# Crystals of three elements and their density and effective electron mass

This table gives density and effective electron mass for 11 crystals of three elements. The values are not measured. They were calculated with PBEsol, using the unnamed code.

| crystal | structure | density (g/cm³) | electron mass (mₑ) |
|---|---|---|---|
| AlGa2Sb3 | I-4m2 | 5.12 | 0.03 |
| Zn5Cd2Se7 | R3m | 5.48 | 0.08 |
| Cd5S4O | I-4m2 | 5.19 | 0.09 |
| HfSn3O8 | P-42m | 8.12 | 0.23 |
| K2BrCl | P4/mmm | 2.44 | 0.40 |
| TaSbO4 | Cmmm | 7.55 | 0.41 |
| MgZn3F8 | Immm | 4.50 | 0.46 |
| HfNiGe | half-Heusler | 10.59 | 0.62 |
| ZrTiO4 | P2/c | 4.41 | 0.68 |
| TiSiO4 | P2_1/c | 4.29 | 1.50 |
| YTaO4 | P4/nbm | 7.76 | 2.82 |

In this table, the density and the effective electron mass show no clear relation. The highest density in the table belongs to HfNiGe (10.59 g/cm³), and the lowest to K2BrCl (2.44 g/cm³).